Computed density and volume per atom for crystals of space group P-3m1 that contain iridium

Here we look at 11 crystals of space group P-3m1 that contain iridium. For each one, PBEsol calculations in GPAW gave the density and volume per atom shown in the table.

```
crystal   density (g/cm³)  volume per atom (Å³)
NaIrS2               6.52                17.772
IrMo                16.26                14.713
PtIr                21.97                14.637
K2IrF6               4.85                14.633
RhIr                17.62                13.903
IrRu                17.78                13.694
Co2IrSi6             6.56                13.457
CoIr2Ru3            15.68                13.179
CuIr                16.27                13.052
CoIr                16.65                12.522
Al3Co2Ir             8.92                12.134
```

Start with the extremes: the density is highest for PtIr, at 21.97 g/cm³, and lowest for K2IrF6, at 4.85 g/cm³. Compare the density and volume per atom columns: no clear pattern links them. The density of a crystal equals its mean atomic mass over its volume per atom. If these are in u and Å³, a factor of 1.6605 converts the ratio to g/cm³. Compare NaIrS2 and Co2IrSi6: the density is almost equal (6.52 g/cm³ against 6.56 g/cm³), while the volume per atom is 17.772 Å³ against 13.457 Å³.